This table collects calculated mean nearest-neighbour distances for 8 crystals of space group Immm that contain magnesium, obtained with PET-MAD-S 1.6 in UPET. The mean atomic mass is not a result of the calculations but follows from the formula.

```
crystal     mean atomic mass (u)  mean nearest-neighbour distance (Å)
MgHg2TeSe2                   119                               2.8441
MgHfB4                        41                               2.0256
LaMg2                         63                               3.2167
Mg2ZnO3                       27                               2.0989
MgPb2SeS2                     97                               2.8136
Mg6SiSn2                      46                               2.8072
Mg3Te2Se                      68                               2.8330
Mg3Te2S                       60                               2.7612
```

The mean nearest-neighbour distance and the mean atomic mass tend to rise together across the table. LaMg2 has a larger mean nearest-neighbour distance than MgPb2SeS2, 3.2167 Å against 2.8136 Å. Its mean atomic mass is nevertheless lower, 63 u against 97 u. A similar mean nearest-neighbour distance does not imply a similar mean atomic mass: MgHg2TeSe2 and Mg3Te2Se have mean nearest-neighbour distances of 2.8441 Å and 2.8330 Å but mean atomic masses of 119 u and 68 u. Of all entries, LaMg2 has the largest mean nearest-neighbour distance (3.2167 Å) and MgHfB4 the smallest mean nearest-neighbour distance (2.0256 Å).